The table below lists the mean nearest-neighbour distance and density of 10 crystals of space group P4mm, calculated with LDA in VASP 6.6.1. Unlike the other columns, the mean atomic mass came directly from the composition.

| crystal | mean nearest-neighbour distance (Å) | density (g/cm³) | mean atomic mass (u) |
|---|---|---|---|
| BaHfAg2Sb4 | 2.940 | 8.60 | 127 |
| BaNbAg2Sb4 | 2.903 | 8.01 | 117 |
| FeCoNiPt | 2.472 | 13.15 | 92 |
| AgBiO2 | 2.256 | 10.08 | 87 |
| Al3NiPtRu | 2.526 | 9.40 | 73 |
| TiRu2MoN2 | 1.989 | 9.02 | 62 |
| MnFe3CoNi | 2.397 | 9.51 | 57 |
| GeSnO2 | 2.103 | 6.26 | 56 |
| WSeO6 | 1.725 | 5.97 | 45 |
| CaSnO3 | 2.081 | 5.31 | 41 |

- A higher mean atomic mass mostly went together with a larger mean nearest-neighbour distance.
- The trend did not hold for TiRu2MoN2 compared with GeSnO2. Although TiRu2MoN2 had the higher mean atomic mass (62 u versus 56 u), its mean nearest-neighbour distance (1.989 Å) was smaller than that of GeSnO2 (2.103 Å).
- The mean nearest-neighbour distance ranged from 1.725 Å for WSeO6 to 2.940 Å for BaHfAg2Sb4.